# Point defects in crystals that contain strontium: change in volume per atom and density of states near the Fermi level

Using r2SCAN in the unnamed plane-wave code, change in volume per atom and density of states near the Fermi level were calculated for 12 point defects in crystals that contain strontium, and the table gives the results.

```
crystal     crystal structure                                                                defect  change in volume (%)  DOS within 0.4 eV of the Fermi level (states/eV per atom)
SrPtSb                  P-6m2                     25% Sn, +0.75% biaxial strain in the (0001) plane                  −0.4                                                      0.472
Sr2RuO4                I4/mmm                                                                25% Cl                  35.1                                                      0.421
SrNiAgAs2               I-4m2                          10% P, +2% biaxial strain in the (001) plane                  −0.9                                                      0.382
SrPt2Si                P6_222                                            La-doped, cell of 36 atoms                  −0.1                                                      0.371
BaSrSi4                 P-3m1                                            Ni-doped, cell of 24 atoms                  −2.2                                                      0.335
Sr3LaSi8                  R32                                            As-doped, cell of 24 atoms                   1.3                                                      0.318
SrCu2O3                  Cmmm                                             F-doped, cell of 36 atoms                   0.6                                                      0.307
SrCu2Sb2                 Cmme                                            Si-doped, cell of 30 atoms                  −1.8                                                      0.288
SrNb2PbO6               Fm-3m                                            Tl-doped, cell of 40 atoms                  −0.1                                                      0.288
BaSrTa2O6              P4/mmm                                            Cl-doped, cell of 40 atoms                   2.8                                                      0.254
SrAuSi3                  I4mm  Pd-doped, +0.75% biaxial strain in the (001) plane, cell of 45 atoms                  −0.1                                                      0.249
SrCa2Cu3O6               Cmmm                                            Cl-doped, cell of 24 atoms                   5.8                                                      0.158
```

Of the crystals in the table, SrPtSb with 25% Sn has the highest density of states near the Fermi level, 0.472 states/eV per atom, and Cl-doped SrCa2Cu3O6 the lowest density of states near the Fermi level, 0.158 states/eV per atom. Across the table, the change in volume per atom and the density of states near the Fermi level vary without a clear connection. On average, the density of states near the Fermi level is 0.251 states/eV per atom for the 3 crystals that contain copper and 0.343 states/eV per atom for the others.